Tin vacancies and their calculated maximum shift of a host atom and gap between filled and empty levels

The table below lists the maximum shift of a host atom and gap between filled and empty levels of 13 tin vacancies, all calculated with rev-vdW-DF2 in VASP.

\begin{tabular}{lrrrr}
\hline
crystal & crystal structure & defect & max. shift of a host atom (Å) & gap between filled and empty levels (eV) \\
\hline
BaSnF4 & P4/nmm & Sn vacancy, cell of 23 atoms & 2.080 & 3.46 \\
SnBr2 & Pnma & Sn vacancy, cell of 23 atoms & 1.029 & 1.07 \\
PtSnS4 & P-3m1 & Sn vacancy, cell of 23 atoms & 1.046 & 0.81 \\
SnICl & Pnma & Sn vacancy, cell of 23 atoms & 0.883 & 0.65 \\
GeSn3Se4S4 & P-3m1 & Sn vacancy (next to 3 S and 3 Se), cell of 35 atoms & 2.783 & 0.28 \\
HfSnSe4 & P-3m1 & Sn vacancy, cell of 23 atoms & 0.975 & 0.27 \\
SnSe2 & CdI2 type & Sn vacancy, cell of 26 atoms & 1.005 & 0.08 \\
SnSb2Te4 & R-3m & Sn vacancy, cell of 27 atoms & 0.276 & 0.00 \\
SnPbTeSe & P4/nmm & Sn vacancy, cell of 31 atoms & 0.124 & 0.00 \\
Sc2SnTe4 & R-3m & Sn vacancy, cell of 27 atoms & 0.106 & 0.00 \\
MgSn3O4 & Pmm2 & Sn vacancy (site 1 of 2), cell of 31 atoms & 0.205 & 0.00 \\
GeSnSe2 & Pmc2\_1 & Sn vacancy, cell of 31 atoms & 0.269 & 0.00 \\
SnBiSbSe4 & R3m & Sn vacancy, cell of 27 atoms & 0.152 & 0.00 \\
\hline
\end{tabular}

The maximum shift of a host atom and the gap between filled and empty levels go roughly hand in hand: a larger maximum shift of a host atom usually comes with a larger gap between filled and empty levels. The trend does not hold for the Sn vacancy in GeSn3Se4S4 and the Sn vacancy in SnBr2. With 2.783 Å, the Sn vacancy in GeSn3Se4S4 has the larger maximum shift of a host atom (against 1.029 Å for the Sn vacancy in SnBr2), but its gap between filled and empty levels is smaller: 0.28 eV against 1.07 eV. One more exception involves the Sn vacancy in SnSe2 and the Sn vacancy in SnICl. If we compare the two, the maximum shift of a host atom of the Sn vacancy in SnSe2 is larger, 1.005 Å against 0.883 Å. Its gap between filled and empty levels, however, is smaller: 0.08 eV for the Sn vacancy in SnSe2 and 0.65 eV for the Sn vacancy in SnICl.